Calculated maximum shift of a host atom and gap between filled and empty levels of fluorine interstitials

Here we have calculated the maximum shift of a host atom and gap between filled and empty levels for 11 fluorine interstitials, using PBEsol as the method and VASP as the program, and collected the results in a table.

| crystal | crystal structure | defect | max. shift of a host atom (Å) | gap between filled and empty levels (eV) |
|---|---|---|---|---|
| MgO | rock salt | F interstitial, cell of 33 atoms | 0.767 | 1.236 |
| Li8TiO6 | P6_3cm | F interstitial, cell of 31 atoms | 1.835 | 1.152 |
| Hf3TiO8 | I-42m | F interstitial, cell of 25 atoms | 0.890 | 0.974 |
| ZnWO4 | P2/c | F interstitial, cell of 25 atoms | 0.724 | 0.920 |
| ZrHfTiGeO8 | I-4 | F interstitial, cell of 25 atoms | 0.520 | 0.103 |
| LaAgF4 | R-3m | F interstitial, cell of 25 atoms | 1.454 | 0.027 |
| ZnIn2O4 | spinel | F interstitial, cell of 29 atoms | 0.110 | 0.000 |
| ZnCdHgS3 | P3m1 | F interstitial, cell of 25 atoms | 0.111 | 0.000 |
| MgZnO2 | P3m1 | F interstitial, cell of 37 atoms | 0.195 | 0.000 |
| HfTiO4 | P2_1/m | F interstitial, cell of 25 atoms | 0.472 | 0.000 |
| Al3Ga2As5 | R3m | F interstitial, cell of 31 atoms | 0.391 | 0.000 |

As a rule of thumb for this table, a larger maximum shift of a host atom mostly comes with a larger gap between filled and empty levels, even if not every pair of crystals follows it. The comparison of the F interstitial in LaAgF4 with the F interstitial in MgO goes against the trend. Although the F interstitial in LaAgF4 has the larger maximum shift of a host atom of the two, 1.454 Å rather than 0.767 Å, its gap between filled and empty levels is smaller: 0.027 eV against 1.236 eV. It can also help to split the table into groups. The 8 crystals that contain oxygen have a mean gap between filled and empty levels of 0.548 eV, while the rest have a mean of 0.009 eV.